In the table, 11 point defects in crystals that contain germanium appear with their distance to the site's neighbours, change in volume per atom and density of states near the Fermi level. Each value was calculated with PBEsol in Quantum ESPRESSO 7.5.

| crystal | crystal structure | defect | mean distance to neighbours (Å) | change in volume (%) | DOS within 0.4 eV of the Fermi level (states/eV per atom) |
|---|---|---|---|---|---|
| Ti5Ge3 | P6_3/mcm | 10% V | 2.60 | -1.59 | 0.716 |
| Ti3NbSi2Ge2 | Pmmm | 25% Al | 2.79 | -0.75 | 0.617 |
| Ni3PtSiGe | P3m1 | 16.7% Pd | 2.54 | -0.27 | 0.489 |
| Ti2Si3Ge | C222_1 | Al-doped, cell of 24 atoms | 2.84 | 0.31 | 0.394 |
| GeSnSb2 | R3m | 25% Se | 2.74 | -4.48 | 0.376 |
| GePb2C | R3m | 25% N | 2.39 | 0.69 | 0.333 |
| Si4Ge3C | P-43m | 25% Al | 2.04 | 1.41 | 0.275 |
| W3Si4Ge2 | C2/m | 25% Ga | 2.67 | 1.87 | 0.268 |
| Ge3Pb | P6_3mc | Sb-doped, cell of 32 atoms | 2.67 | -0.19 | 0.227 |
| Si7Ge3C4 | Imm2 | 25% N | 2.06 | 1.32 | 0.219 |
| ZnGeH6 | R-3 | Sb-doped, cell of 32 atoms | 1.87 | 9.18 | 0.130 |

In this set, the density of states near the Fermi level ranged from 0.130 states/eV per atom for Sb-doped ZnGeH6 to 0.716 states/eV per atom for Ti5Ge3 with 10% V. Crystals with a higher density of states near the Fermi level mostly had a smaller change in volume per atom, though the tendency was not strict.

One exception was Ti3NbSi2Ge2 with 25% Al. Its density of states near the Fermi level of 0.617 states/eV per atom was higher than the 0.376 states/eV per atom of GeSnSb2 with 25% Se, but its change in volume per atom of -0.75 % was larger than the -4.48 % of GeSnSb2 with 25% Se. We also recorded an exception for GePb2C with 25% N against Sb-doped Ge3Pb. With density of states near the Fermi level values of 0.333 states/eV per atom and 0.227 states/eV per atom, GePb2C with 25% N was the one with the higher density of states near the Fermi level, but its change in volume per atom (0.69 %) was larger than that of Sb-doped Ge3Pb (-0.19 %). For the 3 entries that contain titanium, the mean density of states near the Fermi level came to 0.576 states/eV per atom, whereas the other entries gave 0.290 states/eV per atom.